The mean nearest-neighbour distance and work function of films with (001) faces

This table holds calculated mean nearest-neighbour distance and work function for 7 films with (001) faces. The method was PBEsol, run in VASP.

| crystal | crystal structure | film | mean nearest-neighbour distance (Å) | work function (eV) |
|---|---|---|---|---|
| CuAgSn(001) | – | 13 Å, Sn at the surface | 2.6931 | 4.4 |
| Co3Cu2(001) | – | 9 Å, Cu at the surface | 2.4442 | 4.7 |
| Li9Al4(001) | P-1 | 5.1 Å | 2.6764 | 2.9 |
| Ir(001) | fcc | 7.7 Å | 2.6415 | 5.7 |
| Cs2K(001) | – | 8 Å, Cs at the surface | 4.9429 | 2.0 |
| YSb(001) | – | 12 Å, Y at the surface | 3.0219 | 4.2 |
| Ta(001) | bcc | 19.7 Å | 2.7994 | 3.9 |

In mean nearest-neighbour distance, Cs2K(001) leads the table with 4.9429 Å. Co3Cu2(001) comes last with 2.4442 Å. In most pairs of crystals, the one with the larger mean nearest-neighbour distance has the smaller work function. YSb(001) and Li9Al4(001) break the tendency. With 3.0219 Å, the mean nearest-neighbour distance of YSb(001) is larger than the 2.6764 Å of Li9Al4(001). Its work function, 4.2 eV, is larger than the 2.9 eV of Li9Al4(001). Compare CuAgSn(001) and Li9Al4(001). Their mean nearest-neighbour distance is close, at 2.6931 Å and 2.6764 Å. Their work function is far apart, at 4.4 eV and 2.9 eV.